The table lists 12 crystals of space group I-4m2 with their density, density of states near the Fermi level and mean nearest-neighbour distance, calculated with LDA in VASP 6.6.1.

| crystal | density (g/cm³) | DOS within 0.2 eV of the Fermi level (states/eV per atom) | mean nearest-neighbour distance (Å) |
|---|---|---|---|
| SiC | 3.20 | 0.2 | 1.805 |
| CaMoTe2Cl | 5.21 | 0.8 | 2.615 |
| Li2InFeO4 | 5.54 | 0.6 | 2.003 |
| SiSn | 5.84 | 0.4 | 2.749 |
| NbAl2Ni | 6.03 | 0.8 | 2.652 |
| HfVO4 | 6.82 | 0.6 | 1.929 |
| WSi2C3 | 6.89 | 0.5 | 1.910 |
| InSb | 7.54 | 0.4 | 2.985 |
| LaGa3Cu | 7.60 | 0.3 | 2.622 |
| LaGa3Au | 9.41 | 0.3 | 2.650 |
| HfWO4 | 9.82 | 0.4 | 2.000 |
| VWC | 11.94 | 0.7 | 1.996 |

Of all entries, VWC has the highest density (11.94 g/cm³) and SiC has the lowest (3.20 g/cm³). The density of states near the Fermi level does not follow the density in any clear way here. Of the crystals listed, 3 contain tungsten. Their mean density is 9.55 g/cm³, compared with 6.35 g/cm³ for the others.